## Computed Fermi velocity and density of states near the Fermi level of crystals of space group I4/mmm

The table lists the Fermi velocity and density of states near the Fermi level of 7 crystals of space group I4/mmm, calculated with PBE+SOC in Elk. A prior PBEsol relaxation fixes the structures used here.

| crystal | mean Fermi velocity (×10⁵ m/s) | DOS within 0.2 eV of the Fermi level (states/eV per atom) |
|---|---|---|
| In | 15.065 | 0.4 |
| Sn | 15.053 | 0.5 |
| TaGe2 | 7.802 | 0.3 |
| NbGe2 | 6.891 | 0.3 |
| WGe2 | 4.486 | 0.3 |
| MoGe2 | 3.932 | 0.2 |
| Al2Mo | 3.042 | 0.9 |

Al2Mo tops the table in density of states near the Fermi level with 0.9 states/eV per atom. MoGe2 sits at the bottom with 0.2 states/eV per atom. The table shows no clear relation between the Fermi velocity and the density of states near the Fermi level. For the 4 crystals that contain germanium, the density of states near the Fermi level averages 0.3 states/eV per atom. The rest average 0.6 states/eV per atom.